# Computed surface energy and mean nearest-neighbour distance for films with (001) faces that contain iron

For 18 films with (001) faces that contain iron, the following table gives the surface energy and mean nearest-neighbour distance as calculated with PET-OMat-S in UPET 0.3.1.

| crystal | crystal structure | film | surface energy (J/m²) | mean nearest-neighbour distance (Å) |
|---|---|---|---|---|
| FeB(001) | Cmcm | 4.4 Å | 3.09 | 1.9417 |
| MnFe2Co2(001) | C2/m | 13.6 Å | 2.74 | 2.4270 |
| Mn2Fe3(001) | Immm | 6.3 Å | 2.72 | 2.4134 |
| FeCo2(001) | I4/mmm | 10.6 Å | 2.69 | 2.4737 |
| Fe2Co3(001) | I4/mmm | 7.1 Å | 2.57 | 2.4064 |
| Fe(001) | Fd-3m | 4.4 Å | 2.57 | 2.3143 |
| Fe4Ni(001) | I4/mmm | 7.1 Å | 2.56 | 2.4514 |
| FeB4(001) | Pnnm | 7.5 Å | 2.53 | 1.7449 |
| FeNiSi2(001) | P2_1 | 8.9 Å | 2.43 | 2.2890 |
| FeCo(001) | Imma | 4.0 Å | 2.23 | 2.3842 |
| FeNi2(001) | P2/m | 18.1 Å | 2.20 | 2.4720 |
| MnFe2Ni3(001) | P2/m | 18.2 Å | 2.12 | 2.4827 |
| FeCoP(001) | Pnma | 12.9 Å | 1.97 | 2.2010 |
| Fe2N(001) | Pbcn | 9.5 Å | 1.71 | 1.8615 |
| FeS2(001) | Pa-3 | 7.9 Å | 1.00 | 2.1683 |
| FeSe2(001) | Pa-3 | 11.4 Å | 0.78 | 2.3378 |
| FeCo2Se4(001) | C2/m | 5.4 Å | 0.57 | 2.2610 |
| KFeSe2(001) | C2/c | 10.4 Å | 0.37 | 2.5622 |

The mean nearest-neighbour distance ranges from 1.7449 Å for FeB4(001) up to 2.5622 Å for KFeSe2(001). We looked for a connection between the mean nearest-neighbour distance and the surface energy in these data, but there is no clear one. Compare FeNiSi2(001) with FeCo2Se4(001): the mean nearest-neighbour distance is almost equal, 2.2890 Å against 2.2610 Å, while the surface energy is 2.43 J/m² against 0.57 J/m².